**The mean nearest-neighbour distance and density of crystals that contain niobium**

For 9 crystals that contain niobium, the mean nearest-neighbour distance and density were calculated with r2SCAN, using the unnamed plane-wave code, and are collected in the table below.

```
crystal    structure  mean nearest-neighbour distance (Å)  density (g/cm³)
NbRu          P4/mmm                                 2.74           10.209
NbWSiC          Pmm2                                 2.31            9.664
NbVRuC         P-6m2                                 2.23            8.487
ZrHfNbN3        I4mm                                 2.21            9.729
TiNbC2          R-3m                                 2.20            6.389
Li2NbF6        P-31m                                 1.99            3.812
NbW3O8          P2/m                                 1.97            9.550
NbSbO4          Pnna                                 1.93            5.583
NbMoSi3C5         Cm                                 1.92            4.752
```

As a tendency, a higher density goes with a larger mean nearest-neighbour distance. A few crystals may depart from it. Compare NbW3O8 with TiNbC2: the density is higher for NbW3O8 (9.550 g/cm³) than for TiNbC2 (6.389 g/cm³), while the mean nearest-neighbour distance of NbW3O8 (1.97 Å) is smaller than that of TiNbC2 (2.20 Å). This is an exception to the tendency. The highest density belongs to NbRu, at 10.209 g/cm³. The lowest density belongs to Li2NbF6, at 3.812 g/cm³.